The table lists band gap and electron affinity for 8 films that contain aluminium, calculated with PBEsol in Quantum ESPRESSO.

```
crystal              crystal structure                    film  band gap (eV)  electron affinity (eV)
AlHO2(001)                        Pa-3                   4.8 Å          4.324                    2.49
MgAlInO4(11-20)                    R3m                   6.6 Å          1.935                    3.98
GaAlP2(11-20)                     P3m1                   9.6 Å          1.570                    4.06
AlGa2Sb2P(11-20)                  P3m1                   4.2 Å          1.407                    3.81
InAlN2(100)                     Pmn2_1                   9.9 Å          1.316                    4.26
Al2Ga2In2As3P3(100)                  –   8 Å, P at the surface          1.013                    4.21
AlGa2As3(11-20)                      –  8 Å, As at the surface          0.987                    4.15
Al2InSbAs2(100)                   Imm2                   8.4 Å          0.887                    4.10
```

The largest electron affinity belongs to InAlN2(100) (4.26 eV), the smallest electron affinity to AlHO2(001) (2.49 eV). On the whole, electron affinity runs against band gap: the larger the band gap, the smaller the electron affinity, with exceptions. Compare InAlN2(100) and Al2InSbAs2(100). InAlN2(100) has a larger band gap (1.316 eV vs 0.887 eV), but its electron affinity is larger: 4.26 eV vs 4.10 eV.